The numbers below are calculated, not measured. They give distance to the site's neighbours and change in volume per atom for 9 point defects in crystals that contain cadmium, from PBEsol runs in VASP.

| crystal | crystal structure | defect | mean distance to neighbours (Å) | change in volume (%) |
|---|---|---|---|---|
| HgCdTe2 | P-4m2 | Sb-doped, cell of 32 atoms | 2.7311 | -0.40 |
| Mg2ZnCdO4 | Amm2 | In-doped, cell of 32 atoms | 2.1074 | 2.40 |
| CdSe2 | Pa-3 | I-doped, cell of 24 atoms | 2.9267 | 2.22 |
| Cd2TeSe | R3m | 14.3% N | 2.1683 | -4.45 |
| ZnCd4Se2S3 | R3m | As-doped, cell of 30 atoms | 2.5617 | 0.63 |
| CdSiP2 | I-42d | Fe-doped, cell of 40 atoms | 2.3239 | -1.50 |
| ZnCd7Se8 | P3m1 | Hg-doped, cell of 48 atoms | 2.6480 | 0.14 |
| Cd3HgTe3S | Pm | As-doped, cell of 32 atoms | 2.5674 | -1.70 |
| ZnIn4CdS8 | I-4m2 | Sn-doped, cell of 28 atoms | 2.6547 | 0.73 |

There is no clear trend between change in volume per atom and distance to the site's neighbours in these crystals. For change in volume per atom, In-doped Mg2ZnCdO4 is at the top with 2.40 %. Cd2TeSe with 14.3% N is at the bottom with -4.45 %.